## Calculated Drude plasma energy and mean nearest-neighbour distance of crystals that contain titanium

Calculations with PBEsol in Quantum ESPRESSO supply the Drude plasma energy and mean nearest-neighbour distance of the 6 crystals that contain titanium gathered in the following table.

| crystal | Drude plasma energy (eV) | mean nearest-neighbour distance (Å) |
|---|---|---|
| TiTaC2 (R-3m) | 6.21 | 2.179 |
| ZrHfTiN3 (I4mm) | 6.98 | 2.169 |
| Ti2RuOs (Heusler) | 4.56 | 2.645 |
| Ti3CN2 (Immm) | 6.39 | 2.110 |
| TiAl (P-6m2) | 4.32 | 2.794 |
| TiAl2 (I4/mmm) | 4.71 | 2.778 |

The mean nearest-neighbour distance ranges from 2.110 Å for Ti3CN2 to 2.794 Å for TiAl. A higher Drude plasma energy is, for the most part, accompanied by a smaller mean nearest-neighbour distance. An exception appears with ZrHfTiN3 and Ti3CN2. Although ZrHfTiN3 has the higher Drude plasma energy (6.98 eV against 6.39 eV), its mean nearest-neighbour distance of 2.169 Å is larger than the 2.110 Å of Ti3CN2.